Calculated maximum atomic spin moment and volume per atom are given for 17 crystals that contain platinum. The calculations were done with PBE+U in VASP 6.6.1.

<table>
<tr><th>crystal</th><th>structure</th><th>max. spin moment of an atom (μB)</th><th>volume per atom (Å³)</th></tr>
<tr><td>GdPt2Sn2</td><td>P4/nmm</td><td>6.9</td><td>22.5</td></tr>
<tr><td>Gd2InPt2</td><td>Pbam</td><td>6.9</td><td>23.5</td></tr>
<tr><td>GdCu5Pt</td><td>Pnma</td><td>6.9</td><td>15.4</td></tr>
<tr><td>Gd2Al2Pt6P</td><td>Amm2</td><td>6.9</td><td>17.9</td></tr>
<tr><td>Gd2Pt7SiP3</td><td>I-4m2</td><td>6.9</td><td>17.2</td></tr>
<tr><td>EuGa4Pt</td><td>P2_1/m</td><td>6.7</td><td>19.7</td></tr>
<tr><td>KMnPtF5</td><td>Imma</td><td>4.7</td><td>16.6</td></tr>
<tr><td>Ca3MnPtO6</td><td>R-3c</td><td>4.6</td><td>12.7</td></tr>
<tr><td>Mn2In6PtO8</td><td>Fm-3m</td><td>4.5</td><td>16.2</td></tr>
<tr><td>Cr2FePtO6</td><td>Cmmm</td><td>4.3</td><td>11.1</td></tr>
<tr><td>Sr2MnPt2O7</td><td>P-42_1m</td><td>4.1</td><td>15.8</td></tr>
<tr><td>Cr7PtO12</td><td>R-3</td><td>3.1</td><td>10.1</td></tr>
<tr><td>CsCoPtF6</td><td>Imma</td><td>2.8</td><td>17.6</td></tr>
<tr><td>V2Pt2O7</td><td>Fd-3m</td><td>1.9</td><td>10.6</td></tr>
<tr><td>CsNiPtF5</td><td>Imma</td><td>1.8</td><td>17.1</td></tr>
<tr><td>CaNi3Pt4O12</td><td>Im-3</td><td>1.8</td><td>11.0</td></tr>
<tr><td>LiNiPtO4</td><td>Pmc2_1</td><td>1.7</td><td>10.5</td></tr>
</table>

Compare Gd2Pt7SiP3 and CsNiPtF5. Their volume per atom is close (17.2 Å³, 17.1 Å³). Their maximum atomic spin moment clearly differs (6.9 μB, 1.8 μB). Crystals with a larger volume per atom mostly have a larger maximum atomic spin moment as well. This is a tendency, not a strict rule.

Against this tendency, the maximum atomic spin moment of CsCoPtF6 (2.8 μB) is smaller than that of GdCu5Pt (6.9 μB), although CsCoPtF6 has a larger volume per atom (17.6 Å³ against 15.4 Å³). A mean maximum atomic spin moment of 6.9 μB is obtained for the 5 crystals that contain gadolinium. The remaining crystals give 3.5 μB.